### Results for crystals that contain phosphorus: band gaps

The following table holds results for 12 crystals that contain phosphorus, namely their band gaps. These were computed with r2SCAN in VASP. The calculations start from structures that were relaxed earlier with PBEsol. Unlike the other columns, the mean atomic mass needs no calculation, since it is fixed by the formula alone.

```
crystal      structure  mean atomic mass (u)  band gap (eV)
WP             WC type                 107.4            0.0
NiAgPCl            R3m                  58.2            0.0
TaWMo2P4         P-6m2                  85.1            0.0
In2BiP             R3m                 117.4            0.0
In2PN              R3m                  68.7            0.0
Ga3PN2           I-4m2                  44.7            0.2
Sr4Mg2P3Cl3       C2/m                  49.9            0.3
Ga2InSbP2         Imm2                  73.0            0.4
Zn3P2         P4_2/nmc                  51.6            0.7
Ga4As3P           Amm2                  66.8            1.2
K3Cu3P2           R-3m                  46.2            1.4
Al3As2P             Cc                  43.6            1.8
```

As a general tendency, the mean atomic mass and the band gap move in opposite directions: crystals whose mean atomic mass is higher usually have a smaller band gap. One exception is Ga4As3P compared with Ga3PN2: its mean atomic mass is higher, 66.8 u against 44.7 u, but its band gap of 1.2 eV is larger than the 0.2 eV of Ga3PN2.